# Volume per atom and Young's modulus for a set of crystals of three elements

This table holds calculated values of the volume per atom and Young's modulus for 6 crystals of three elements. All calculations used PBEsol+U and were run in SIESTA.

```
crystal         structure  volume per atom (Å³)  Young's modulus (GPa)
CaTiO3   cubic perovskite                 11.63                  272.9
SrTiO3   cubic perovskite                 12.10                  288.2
ZrGeO4              I-4m2                 12.70                  135.2
NaCoF4               Cmmm                 12.77                   42.3
TaSbO5               Amm2                 14.11                  152.2
CuInS2           P6_3/mmc                 22.60                   31.1
```

At the top of the range in Young's modulus sits SrTiO3 with 288.2 GPa, and at the bottom CuInS2 with 31.1 GPa. In most cases, the crystal with the higher Young's modulus has the smaller volume per atom. Against the tendency, the volume per atom of SrTiO3 is larger than that of CaTiO3 (12.10 Å³ against 11.63 Å³), even though SrTiO3 has the higher Young's modulus (288.2 GPa against 272.9 GPa).